I ran r2SCAN+D3(BJ) calculations in VASP 6.6.1 for 13 point defects in crystals that contain tungsten. The table gives the resulting change in volume per atom, substitution energy and distance to the site's neighbours for each of them.

```
crystal	crystal structure	defect	change in volume (%)	substitution energy (eV)	mean distance to neighbours (Å)
NbW2MoSe8	Pmm2	P-doped, cell of 24 atoms	-0.852	1.31	2.4026
TaW3Te2S6	P3m1	Sb-doped, cell of 36 atoms	-0.770	0.16	3.1628
WMoTe2Se2	P3m1	V-doped, cell of 24 atoms	-0.545	-0.59	2.5822
W3MoTe8	Pmm2	Br-doped, cell of 24 atoms	-0.532	0.25	2.6175
TaWSe4	P-3m1	As-doped, cell of 36 atoms	-0.063	1.76	2.5530
W3MoTe2Se6	Pmm2	Sb-doped, cell of 24 atoms	-0.042	1.37	2.7528
WMo3Se4S4	R3m	Br-doped, cell of 24 atoms	0.374	1.16	2.6541
WMoS4	P-6m2	Ta-doped, cell of 24 atoms	0.392	-0.79	2.4322
TaWSe2S2	P-6m2	Sb-doped, cell of 24 atoms	1.196	2.29	2.7773
WMoTeSe3	P3m1	In-doped, cell of 24 atoms	2.377	3.54	2.7960
NbWSe2S2	P-6m2	Sb-doped, cell of 24 atoms	2.402	2.67	2.8863
WMoTeS3	P3m1	In-doped, cell of 24 atoms	3.412	4.18	2.5682
VWTe2S2	P-6m2	Sb-doped, cell of 24 atoms	3.679	3.03	2.5998
```

The highest substitution energy in the table belongs to In-doped WMoTeS3 (4.18 eV), the lowest to Ta-doped WMoS4 (−0.79 eV). Crystals with a larger change in volume per atom mostly have a higher substitution energy as well. There are exceptions, such as Ta-doped WMoS4 and P-doped NbW2MoSe8: Ta-doped WMoS4 has the larger change in volume per atom (0.392 % against −0.852 %), yet its substitution energy is lower (−0.79 eV against 1.31 eV).